### Densities of states near the Fermi level for crystals that contain silver

For this exercise, 6 crystals that contain silver were calculated with r2SCAN+D3(BJ) in VASP 6.6.1, and the table gives their densities of states near the Fermi level. Before these calculations, the structures were relaxed with a different method, PBE. The mean atomic mass in the table is simply derived from the formula of each crystal.

```
crystal            mean atomic mass (u)  DOS within 0.2 eV of the Fermi level (states/eV per atom)
AgInTe2 (P-42_1m)                   119                                                       0.20
AgAu4 (Immm)                        179                                                       0.25
CuAg2Sn (Pmm2)                       99                                                       0.26
InAg6Sn (P4/mmm)                    110                                                       0.27
SrAg2Si2 (I4/mmm)                    72                                                       0.29
LiCdAg2 (Heusler)                    84                                                       0.30
```

On the whole, the density of states near the Fermi level decreases as the mean atomic mass increases. A case that runs against it is AgAu4, whose mean atomic mass of 179 u exceeds the 119 u of AgInTe2, while its density of states near the Fermi level of 0.25 states/eV per atom is higher than the value for AgInTe2, 0.20 states/eV per atom. The density of states near the Fermi level ranges from 0.20 states/eV per atom for AgInTe2 up to 0.30 states/eV per atom for LiCdAg2.